This table collects calculated ionisation energy, minimum direct gap and electron affinity for 18 films with (010) faces. All values come from LDA calculations carried out in CP2K. All structures used here had first been relaxed with r2SCAN.

| crystal | crystal structure | film | ionisation energy (eV) | minimum direct gap (eV) | electron affinity (eV) |
|---|---|---|---|---|---|
| FeAsSe(010) | P2_1/c | 5.8 Å | 4.808 | 0.2 | 4.66 |
| Sc4InN5(010) | Immm | 4.5 Å | 4.250 | 1.0 | 3.31 |
| Al2In2BP5(010) | Cm | 7.7 Å | 5.602 | 1.3 | 4.40 |
| In3SbAsP(010) | Cm | 4.4 Å | 5.239 | 1.6 | 3.81 |
| MgCd3O4(010) | Amm2 | 8.6 Å | 5.678 | 0.8 | 4.96 |
| LaCO(010) | C2/m | 7.9 Å | 4.782 | 3.0 | 1.96 |
| Al4As3P(010) | Cm | 7.9 Å | 5.670 | 1.8 | 3.87 |
| Al4SbAs3(010) | Cm | 10.3 Å | 5.261 | 1.0 | 4.52 |
| Al2Ga3InSb6(010) | Cm | 13.1 Å | 4.752 | 0.7 | 4.15 |
| V2O5(010) | Pmmn | 11.7 Å | 6.894 | 1.6 | 5.82 |
| Al2GaInN4(010) | Cm | 4.8 Å | 5.544 | 1.0 | 4.53 |
| NaCdSb(010) | Pnma | 7.1 Å | 4.346 | 0.5 | 3.95 |
| Cd2HgTe2S(010) | Imm2 | 4.5 Å | 5.506 | 1.1 | 4.36 |
| ZnCdHgTe3(010) | Imm2 | 9.0 Å | 5.232 | 1.2 | 4.07 |
| Ti2N2O(010) | Cc | 10.2 Å | 6.660 | 1.6 | 5.10 |
| AlInBSb3(010) | Cm | 6.2 Å | 4.970 | 0.4 | 4.80 |
| Ga3AlN4(010) | Cm | 6.3 Å | 6.183 | 2.0 | 4.16 |
| ScOF(010) | P2_1/c | 7.7 Å | 4.177 | 2.9 | 1.29 |

On the whole, the electron affinity is larger where the ionisation energy is higher. One exception is Al4As3P(010): its ionisation energy of 5.670 eV is higher than the 4.808 eV of FeAsSe(010), but its electron affinity, 3.87 eV, is smaller than that of FeAsSe(010), 4.66 eV. The ionisation energy is highest for V2O5(010) and lowest for ScOF(010), the two values being 6.894 eV and 4.177 eV. LaCO(010) and Al2Ga3InSb6(010) have almost the same ionisation energy (4.782 eV and 4.752 eV), but their electron affinities differ clearly: 1.96 eV against 4.15 eV.